Results for point defects in crystals that contain iodine: distance to the site's neighbours and maximum gap near the Fermi level

Calculations with rev-vdW-DF2, run in VASP 6.6.1, provide the distance to the site's neighbours and maximum gap near the Fermi level of the 10 point defects in crystals that contain iodine below.

```
crystal  crystal structure                      defect  mean distance to neighbours (Å)  max. gap near the Fermi level (eV)
BiIO                P4/nmm  Sn-doped, cell of 24 atoms                            2.258                                 1.0
SbSeI                 Pnma                      25% Te                            2.969                                 1.0
BiSeI                 Pnma  Te-doped, cell of 24 atoms                            3.147                                 0.9
SbI3                   R-3                    12.5% Zn                            2.870                                 2.0
InI                   Cmcm  Te-doped, cell of 24 atoms                            3.158                                 0.8
GeI2             CdI2 type  Ga-doped, cell of 27 atoms                            3.012                                 1.2
La2GeI2               R-3m                    7.14% Te                            3.136                                 0.3
IrTe6I3               R-3c  Ru-doped, cell of 40 atoms                            2.668                                 0.6
PbI2                P6_3mc                      25% Bi                            3.186                                 1.2
BiI                   C2/m  Se-doped, cell of 24 atoms                            2.766                                 0.4
```

Of all entries, PbI2 with 25% Bi has the largest distance to the site's neighbours (3.186 Å) and Sn-doped BiIO the smallest distance to the site's neighbours (2.258 Å). In these crystals, the maximum gap near the Fermi level does not follow the distance to the site's neighbours in any clear way.